Density of states near the Fermi level and defect formation energy of point defects in crystals that contain hafnium

Listed here are 11 point defects in crystals that contain hafnium together with their density of states near the Fermi level and defect formation energy. The calculations used PBEsol as implemented in GPAW 26.7.0.

| crystal | crystal structure | defect | DOS within 0.4 eV of the Fermi level (states/eV per atom) | defect formation energy (eV) |
|---|---|---|---|---|
| Zr2Hf2C3 | R3m | C vacancy (site 2 of 3), cell of 27 atoms | 0.44 | 2.05 |
| HfTi3Si4 | Pm | Ti vacancy (site 3 of 3), cell of 31 atoms | 0.45 | 3.44 |
| HfMoN2 | P-6m2 | Mo vacancy, cell of 35 atoms | 0.46 | -0.37 |
| ZrHf5C6 | C2/m | Hf vacancy (site 1 of 3), cell of 23 atoms | 0.33 | 9.92 |
| Hf4Co7Ge6 | Im-3m | Hf vacancy, cell of 33 atoms | 0.48 | 3.25 |
| HfCo2Si2 | I4/mmm | Si vacancy, cell of 24 atoms | 0.69 | 3.43 |
| HfH2 | I4/mmm | H vacancy, cell of 47 atoms | 0.20 | 0.77 |
| Hf4BC3 | Pm-3m | Hf vacancy (next to 6 C), cell of 31 atoms | 0.35 | 9.99 |
| HfW2 | cubic Laves | W vacancy, cell of 23 atoms | 0.69 | 4.13 |
| ZrHf9 | P-6m2 | Hf vacancy (site 5 of 5), cell of 39 atoms | 0.95 | 2.34 |
| Zr3HfC4 | P4/mmm | C vacancy (next to 6 Zr), cell of 31 atoms | 0.21 | 1.27 |

The density of states near the Fermi level and the defect formation energy of these crystals vary independently, as far as the table shows. The Hf vacancy in ZrHf9 and the H vacancy in HfH2 mark the two ends of the range in density of states near the Fermi level, with 0.95 states/eV per atom and 0.20 states/eV per atom.

The energies assume neutral defects and atoms exchanged with the pure elements.